# Summary of band gap, ionisation energy and electron affinity across films with (10-10) faces

For 13 films with (10-10) faces, the table lists band gap, ionisation energy and electron affinity. These are calculated values, obtained with PBE in Quantum ESPRESSO. The structures had already been relaxed with PBEsol before any of these calculations.

| crystal | crystal structure | film | band gap (eV) | ionisation energy (eV) | electron affinity (eV) |
|---|---|---|---|---|---|
| AlF3(10-10) | R-3c | 7.1 Å | 6.1 | 9.77 | 3.71 |
| BeO(10-10) | wurtzite | 4.7 Å | 5.4 | 6.84 | 1.42 |
| Al2BN3(10-10) | – | 8 Å, B at the surface | 3.3 | 6.45 | 3.13 |
| AlN(10-10) | – | 8 Å, Al at the surface | 2.6 | 5.64 | 3.05 |
| AlAs(10-10) | wurtzite | 10.4 Å | 1.5 | 5.35 | 3.81 |
| LiAgCl2(10-10) | R-3m | 4.3 Å | 1.5 | 5.24 | 3.71 |
| BP(10-10) | wurtzite | 11.0 Å | 0.5 | 5.00 | 4.46 |
| SiC(10-10) | wurtzite | 13.3 Å, H-capped | 2.6 | 4.96 | 2.34 |
| LiSbTe2(10-10) | P-3m1 | 14.8 Å | 0.8 | 4.91 | 4.09 |
| Pb3SeS2(10-10) | P-3m1 | 14.6 Å | 0.8 | 4.71 | 3.94 |
| SiGe(10-10) | wurtzite | 16.9 Å, H-capped | 0.6 | 4.28 | 3.65 |
| Sc2GaN3(10-10) | – | 8 Å, Sc at the surface | 0.8 | 4.20 | 3.36 |
| Li3P(10-10) | P6_3/mmc | 14.6 Å | 0.4 | 3.85 | 3.49 |

The table suggests that the ionisation energy tends to be higher in crystals whose band gap is larger, at least as a rule. Pb3SeS2(10-10) goes against this: its band gap is larger than that of BP(10-10) (0.8 eV against 0.5 eV), yet its ionisation energy is lower (4.71 eV against 5.00 eV). There's a further case with SiC(10-10) and AlAs(10-10). Of the two, SiC(10-10) has the larger band gap, 2.6 eV compared with 1.5 eV, but its ionisation energy of 4.96 eV is lower than the 5.35 eV of AlAs(10-10). The ionisation energy is highest for AlF3(10-10), at 9.77 eV, and lowest for Li3P(10-10), at 3.85 eV.